Values for distance to the site's neighbours and substitution energy of 15 point defects in crystals that contain antimony come from PET-MAD-S 1.6 calculations run in UPET 0.3.1.

```
crystal      crystal structure                             defect  mean distance to neighbours (Å)  substitution energy (eV)
InSb3Te6                     –  Cl-doped, sheet, cell of 20 atoms                             2.93                    -0.722
Ti2CuSb3                 P-4m2         As-doped, cell of 24 atoms                             2.73                    -0.487
Ag3SbSe3                   R3c         Cd-doped, cell of 28 atoms                             2.58                    -0.199
LiSbSe2                      –   S-doped, sheet, cell of 32 atoms                             2.72                    -0.173
AlGa2In5Sb8               Amm2         Mg-doped, cell of 32 atoms                             2.78                    -0.154
GaIn2SbAs2                P3m1         Al-doped, cell of 24 atoms                             2.61                    -0.093
Ga2InSb3                  P3m1         Te-doped, cell of 24 atoms                             2.85                    -0.048
Ga4BiSb3                 P-4m2          S-doped, cell of 32 atoms                             2.58                     0.005
AlGaIn2Sb4                P3m1         Zn-doped, cell of 32 atoms                             2.62                     0.193
In3Sb2P                   P3m1         Cd-doped, cell of 24 atoms                             2.70                     0.497
Al2Ga4SbAs5                 Pm         Ge-doped, cell of 48 atoms                             2.41                     0.707
Al2GaSb3                  Imm2         Sn-doped, cell of 30 atoms                             2.62                     1.030
AlGa3SbAs3                  Pm         Ge-doped, cell of 32 atoms                             2.52                     1.228
La4Sb3                   I-43d         In-doped, cell of 28 atoms                             3.34                     1.746
YSb                  rock salt         Hf-doped, cell of 32 atoms                             2.98                     1.911
```

Sorting by the distance to the site's neighbours does not sort the substitution energy in any clear way. Al-doped GaIn2SbAs2 and Sn-doped Al2GaSb3 have nearly the same distance to the site's neighbours (2.61 Å, 2.62 Å) but clearly different substitution energy: -0.093 eV vs 1.030 eV. At 1.911 eV, the substitution energy of Hf-doped YSb is the highest here. The substitution energy of Cl-doped InSb3Te6, -0.722 eV, is the lowest. The defects are neutral, and their energies are for atoms exchanged with the pure elements.